**Crystals that contain gallium: transverse speed of sound, elastic constant C11, lattice thermal conductivity at 300 K and maximum zone-centre phonon frequency without LO shift**

We calculated the transverse speed of sound, elastic constant C11, lattice thermal conductivity at 300 K and maximum zone-centre phonon frequency without LO shift for 6 crystals that contain gallium, using r2SCAN in the unnamed plane-wave code, and collected the results in the table that follows.

| crystal | transverse speed of sound (km/s) | C11 (GPa) | lattice thermal conductivity at 300 K (W/(m K)) | max. phonon at Γ, no LO shift (cm⁻¹) |
|---|---|---|---|---|
| GaN (wurtzite) | 4.324 | 363.1 | 232 | 696.64 |
| GaAlAs2 (P3m1) | 3.175 | 140.7 | 37 | 359.91 |
| Al3GaIn2Sb6 (P3m1) | 2.400 | 91.7 | 14 | 324.00 |
| GaN (rock salt) | 4.684 | 369.0 | 12 | 251.91 |
| GaIn2SbAs2 (P3m1) | 2.295 | 96.7 | 10 | 218.10 |
| GaAgSe2 (I-42d) | 1.754 | 76.6 | 1 | 240.03 |

Of all the crystals here, the elastic constant C11 is highest for GaN (rock salt) (369.0 GPa) and lowest for GaAgSe2 (76.6 GPa). Looking across the table, a higher transverse speed of sound tends to come with a higher elastic constant C11. Compare Al3GaIn2Sb6 with GaIn2SbAs2. The transverse speed of sound is higher for Al3GaIn2Sb6 (2.400 km/s against 2.295 km/s), but the elastic constant C11 of Al3GaIn2Sb6 is lower (91.7 GPa against 96.7 GPa).